For 6 crystals of space group I422 that contain copper, we calculated the formation energy, density and lattice parameter c with PET-MAD-S 1.6 in UPET 0.3.1, and the results are gathered in the table below. The mean atomic mass follows from the formula and does not depend on the calculations.

| crystal | formation energy (eV/atom) | density (g/cm³) | c (Å) | mean atomic mass (u) |
|---|---|---|---|---|
| Al4CuPt | -0.466 | 6.62 | 4.98 | 61 |
| Al4CuIr | -0.464 | 6.65 | 5.01 | 61 |
| Al4CuRh | -0.435 | 5.04 | 5.06 | 46 |
| In4CuAu | -0.087 | 9.52 | 5.40 | 120 |
| ZnAl4Cu | -0.052 | 4.38 | 4.86 | 39 |
| In4CuAg | -0.008 | 8.32 | 5.44 | 105 |

- Crystals with a higher density mostly have a larger lattice parameter c as well, although this is a tendency rather than a strict rule.
- An exception appears with Al4CuPt and Al4CuRh. The lattice parameter c of Al4CuPt is smaller (4.98 Å, against 5.06 Å for Al4CuRh), even though Al4CuPt has the higher density (6.62 g/cm³, against 5.04 g/cm³).
- In4CuAg has the largest lattice parameter c of the table, 5.44 Å. At the other end is ZnAl4Cu, with 4.86 Å.